Table of minimum direct gap and mean nearest-neighbour distance for crystals of three elements

For 8 crystals of three elements I calculated the minimum direct gap and mean nearest-neighbour distance with rev-vdW-DF2, using VASP 6.6.1, and collected the results below.

| crystal | minimum direct gap (eV) | mean nearest-neighbour distance (Å) |
|---|---|---|
| Sn6SeS5 (Amm2) | 0.19 | 2.6281 |
| Hg3SO6 (P3_121) | 0.81 | 1.8070 |
| WMoSe4 (Pmmn) | 1.13 | 2.5417 |
| MgSnO2 (Pmm2) | 1.45 | 2.0550 |
| AgPO3 (R3m) | 1.50 | 1.6929 |
| CdGeO2 (P4/nmm) | 1.72 | 2.1853 |
| ScB2N3 (Fmm2) | 2.06 | 1.5497 |
| V2PbO6 (C2/m) | 2.07 | 1.8056 |

V2PbO6 has the largest minimum direct gap in the table at 2.07 eV, and Sn6SeS5 the smallest at 0.19 eV. There is a rough inverse trend. A larger minimum direct gap usually comes with a smaller mean nearest-neighbour distance. This does not hold for CdGeO2 and Hg3SO6, though: the minimum direct gap of CdGeO2 is larger (1.72 eV compared with 0.81 eV), yet its mean nearest-neighbour distance is larger than that of Hg3SO6 (2.1853 Å compared with 1.8070 Å).